### Crystals that contain nickel and their calculated net spin moment per atom and formation energy

What you see in the table are the net spin moment per atom and formation energy of 8 crystals that contain nickel, calculated with PBE using VASP.

\begin{tabular}{lrr}
\hline
crystal & net moment per atom (μB) & formation energy (eV/atom) \\
\hline
Sc2Ni12P7 (P-6) & 0.0 & -0.764 \\
Ni4W5Sb4 (I4/m) & 0.0 & 0.324 \\
ZrNi11Mo (Imm2) & 0.0 & -0.130 \\
BaSrNi6 (P3m1) & 0.2 & 0.302 \\
V6Ni16P7 (Fm-3m) & 0.3 & -0.471 \\
V2Co9Ni3As7 (P-6) & 0.5 & -0.207 \\
Fe3Ni2Ir4Si3 (P-3m1) & 0.9 & -0.279 \\
MnNi2P (Heusler) & 1.0 & -0.197 \\
\hline
\end{tabular}

The formation energy spans from -0.764 eV/atom for Sc2Ni12P7 up to 0.324 eV/atom for Ni4W5Sb4. Sorting by formation energy tells you little about the net spin moment per atom. The two don't follow each other in any obvious way in this set. Averaged over the 3 crystals that contain phosphorus, the formation energy is -0.477 eV/atom. Over the remaining crystals it is 0.002 eV/atom.